### Calculated Debye temperature and elastic constant C11 of crystals of space group Pm-3m

The table lists the Debye temperature and elastic constant C11 of 17 crystals of space group Pm-3m, calculated with MACE-MPA-0 in MACE. The mean atomic mass in the table was obtained from the chemical formula and was not a result of the calculations.

```
crystal  elastic Debye temperature (K)  C11 (GPa)  mean atomic mass (u)
Sc3InB                          416.04        151                    52
Ca3AsN                          448.38        127                    42
ZrV3N4                          587.33        419                    38
BaB6                            782.57        369                    29
Mg3ZnO4                         744.50        258                    25
Yb3SnO                          275.61        131                   131
Cr3InN                          422.77        203                    57
Ni3PbC                          286.90        232                    79
In4CN3                          475.25        299                    64
Sc3SnB                          451.17        162                    53
Ti3InN4                         682.69        447                    39
Hf4O                            256.10        182                   146
Ca3SbN                          400.21        112                    51
Ca3PN                           512.70        134                    33
Ba3GaO                          190.61         54                   100
Sr3SnO                          301.27         88                    80
SbO                             268.62        181                    69
```

Among these crystals, the Debye temperature reached its maximum of 782.57 K for BaB6 and its minimum of 190.61 K for Ba3GaO. On the whole, the mean atomic mass and the Debye temperature moved in opposite directions: crystals whose mean atomic mass was higher mostly had a lower Debye temperature. The trend was broken by In4CN3 and Ca3SbN: although the mean atomic mass was higher for In4CN3 (64 u) than for Ca3SbN (51 u), the Debye temperature of In4CN3 was higher, at 475.25 K against 400.21 K. The series Ca3PN 512.70 K, Ca3AsN 448.38 K, Ca3SbN 400.21 K differed only in one element, taken from successive rows of the same group, and the Debye temperature declined monotonically.